**Table of density of states near the Fermi level and work function for films with (10-10) faces**

We calculated the density of states near the Fermi level and work function of 10 films with (10-10) faces with PBEsol. The runs were done in VASP 6.6.1. The table shows the results. The crystal structures were relaxed beforehand with a different method, PBE.

```
crystal	crystal structure	film	DOS within 0.2 eV of the Fermi level (states/eV per atom)	work function (eV)
Pt2Ge(10-10)	P-62m	17.7 Å	0.281	5.130
PtTe2(10-10)	–	10 Å, Te at the surface	0.483	4.896
PtSn3Te8(10-10)	P-3m1	7.4 Å	0.383	4.853
AlCo2Si2(10-10)	P-3m1	10.2 Å	0.510	4.794
AlCu(10-10)	R-3m	6.4 Å	0.318	4.359
Al5Mo(10-10)	P6_322	8.5 Å	0.529	4.162
TaNb2N3(10-10)	P-62m	13.4 Å	0.376	4.058
NbN(10-10)	NiAs type	10.3 Å	0.513	3.763
Ti(10-10)	P6/mmm	14.5 Å	1.229	3.538
Nb2C(10-10)	CdI2 type	5.4 Å	1.032	3.428
```

The density of states near the Fermi level and the work function tend to move in opposite directions. A higher density of states near the Fermi level mostly goes with a smaller work function. One exception is PtTe2(10-10). It has a higher density of states near the Fermi level than AlCu(10-10) (0.483 states/eV per atom against 0.318 states/eV per atom), but a larger work function (4.896 eV against 4.359 eV).